For this exercise we calculated the distance to the site's neighbours and change in volume per atom of 10 platinum-doped crystals with r2SCAN+rVV10, using the unnamed plane-wave code, and collected the results in the table.

| crystal | crystal structure | defect | mean distance to neighbours (Å) | change in volume (%) |
|---|---|---|---|---|
| PbSe | rock salt | Pt-doped, cell of 32 atoms | 2.704 | −2.93 |
| Ge2Sb2Te5 | P-3m1 | Pt-doped, cell of 36 atoms | 2.737 | −2.91 |
| PbTe | rock salt | Pt-doped, cell of 32 atoms | 2.858 | −2.66 |
| HfSe2 | CdI2 type | Pt-doped, cell of 27 atoms | 2.561 | −0.88 |
| Ag | fcc | Pt-doped, cell of 27 atoms | 2.863 | −0.69 |
| Ge | diamond | Pt-doped, cell of 32 atoms | 2.398 | −0.03 |
| GaN | zinc blende | Pt-doped, cell of 54 atoms | 2.096 | 0.94 |
| LiNbO3 | R3c | Pt-doped, cell of 70 atoms | 2.329 | 1.35 |
| MoS2 | P6_3/mmc | Pt-doped, cell of 24 atoms | 2.435 | 1.83 |
| Hf3N4 | I-43d | Pt-doped, cell of 28 atoms | 2.343 | 2.87 |

No crystal in the table exceeds Pt-doped Ag in distance to the site's neighbours (2.863 Å), and none falls below Pt-doped GaN (2.096 Å). Compare the change in volume per atom with the distance to the site's neighbours: where the first is larger, the second is usually smaller. Compare Pt-doped Ag with Pt-doped PbSe. Although Pt-doped Ag has the larger change in volume per atom of the two (−0.69 % against −2.93 %), its distance to the site's neighbours of 2.863 Å is larger than the 2.704 Å of Pt-doped PbSe.